# Ionisation energy, electron affinity and minimum direct gap of films that contain aluminium

This table covers 9 films that contain aluminium. For each, the ionisation energy, electron affinity and minimum direct gap were computed with HSE06@PBE. GPAW 26.7.0 was used. Before these calculations, the structures had been relaxed with PBE.

| crystal | crystal structure | film | ionisation energy (eV) | electron affinity (eV) | minimum direct gap (eV) |
|---|---|---|---|---|---|
| Al2GaSb3(010) | Imm2 | 6.6 Å | 5.034 | 4.4 | 0.955 |
| Al2GaAs2P(010) | Imm2 | 12.0 Å | 5.673 | 3.9 | 2.320 |
| AlIn3P4(010) | Cm | 10.3 Å | 5.739 | 3.9 | 1.966 |
| Al2InAs3(11-20) | P3m1 | 4.2 Å | 5.862 | 3.4 | 2.583 |
| AlBN2(010) | Cm | 5.4 Å | 5.927 | 2.6 | 3.447 |
| AlGaInP3(010) | Imm2 | 4.0 Å | 5.980 | 3.5 | 2.463 |
| AlP(110) | zinc blende | 5.8 Å | 6.058 | 4.9 | 1.295 |
| Al3AsP2(100) | I-4m2 | 3.9 Å | 6.269 | 3.5 | 3.008 |
| GaAlN2(11-20) | P3m1 | 9.5 Å | 6.705 | 3.2 | 3.485 |

Of all entries, the electron affinity of AlP(110) is largest (4.9 eV). That of AlBN2(010) is smallest (2.6 eV). Crystals with a larger minimum direct gap mostly have a smaller electron affinity. This is a tendency, not a strict rule. Against this tendency, the electron affinity of AlP(110) (4.9 eV) is larger than that of Al2GaSb3(010) (4.4 eV), although AlP(110) has a larger minimum direct gap (1.295 eV against 0.955 eV).